This table records the calculated density and c-axis lattice thermal conductivity at 300 K for 10 crystals of space group P3m1 that contain sulfur. All calculations were done with PBEsol in VASP.

```
crystal	density (g/cm³)	c-axis lattice thermal conductivity at 300 K (W/(m K))
Zn5HgSe2S4	5.30	1.23
Hg3Se2S	7.87	0.73
Zn3SeS2	4.63	15.77
Cd3Se2S	5.39	4.87
BeHgS2	5.92	1.51
BeCdSeS	4.70	10.44
Cd3Te2S	5.59	3.75
Zn3TeS2	4.88	8.76
LuCuS2	6.69	5.41
Zn4Te2SeS	5.36	6.35
```

In this set, the density was highest for Hg3Se2S, with 7.87 g/cm³, and lowest for Zn3SeS2, with 4.63 g/cm³. The density and the c-axis lattice thermal conductivity at 300 K mostly ran in opposite directions: crystals with a higher density generally showed a lower c-axis lattice thermal conductivity at 300 K. Against this tendency, LuCuS2 had a higher density than Zn5HgSe2S4 (6.69 g/cm³ against 5.30 g/cm³) but a c-axis lattice thermal conductivity at 300 K that was higher (5.41 W/(m K) against 1.23 W/(m K)). Averaged over the 3 crystals that contain mercury, the density was 6.36 g/cm³. For the other crystals, the mean was 5.32 g/cm³.